### Nitrogen vacancies in crystals that contain nitrogen: calculated defect formation energy, outward shift of the neighbours and maximum shift of a host atom

Using PBEsol as implemented in VASP 6.6.1, we computed the defect formation energy, outward shift of the neighbours and maximum shift of a host atom of 14 nitrogen vacancies in crystals that contain nitrogen. The table below summarizes these values.

```
crystal,crystal structure,defect,defect formation energy (eV),mean outward shift of neighbours (Å),max. shift of a host atom (Å)
Sc4Al3GaN8,Pm,"N vacancy (next to 2 Ga and 4 Sc), cell of 31 atoms",3.423,0.03,0.074
Sr6BiSbN2,Fm-3m,"N vacancy, cell of 29 atoms",2.574,0.11,0.147
TiN,NiAs type,"N vacancy, cell of 47 atoms",2.695,0.07,0.111
Si2GeN4,Imma,"N vacancy (next to 2 Ge and 2 Si), cell of 27 atoms",4.008,0.00,0.135
YSc5N6,P-3m1,"N vacancy (site 3 of 3), cell of 35 atoms",3.224,0.11,0.114
AlN,zinc blende,"N vacancy, cell of 53 atoms",2.809,0.02,0.022
Sr3GaN3,P6_3/m,"N vacancy, cell of 27 atoms",1.662,-0.08,0.246
Sc2InN3,C2/m,"N vacancy (site 2 of 4), cell of 23 atoms",2.572,0.01,0.220
HfTi2N3,I4/mmm,"N vacancy (next to 1 Hf and 5 Ti), cell of 29 atoms",3.227,0.09,0.105
Cu4HN,P-42m,"N vacancy, +1.2% biaxial strain in the (001) plane, cell of 23 atoms",-1.286,-0.30,0.300
ScGaN2,Imma,"N vacancy (next to 3 Ga and 3 Sc), cell of 31 atoms",2.458,-0.01,0.292
ScAlInN3,P3m1,"N vacancy (next to 3 Al and 3 Sc), cell of 23 atoms",4.248,0.05,0.077
Sc2AlInN4,Pmm2,"N vacancy (site 1 of 4), cell of 31 atoms",2.635,0.02,0.319
ZrWN2,P-6m2,"N vacancy (next to 2 W and 3 Zr), cell of 31 atoms",1.768,-0.07,0.161
```

The maximum shift of a host atom ranges from 0.022 Å for the N vacancy in AlN up to 0.319 Å for the N vacancy in Sc2AlInN4. The defect formation energy and the maximum shift of a host atom largely run against each other, so a higher defect formation energy mostly comes with a smaller maximum shift of a host atom. The trend does not hold for the N vacancy in Si2GeN4 and the N vacancy in AlN. Although the defect formation energy of the N vacancy in Si2GeN4, 4.008 eV, is higher than that of the N vacancy in AlN, 2.809 eV, its maximum shift of a host atom is larger, at 0.135 Å against 0.022 Å. The N vacancy in Sc2AlInN4 and the N vacancy in ZrWN2 likewise do not follow the pattern: with a defect formation energy of 2.635 eV, the N vacancy in Sc2AlInN4 lies above the N vacancy in ZrWN2 at 1.768 eV, but the maximum shift of a host atom of the N vacancy in Sc2AlInN4, 0.319 Å, is larger than the 0.161 Å found for the N vacancy in ZrWN2.

Energies of the neutral defects are given relative to the pure elements, with which atoms are exchanged.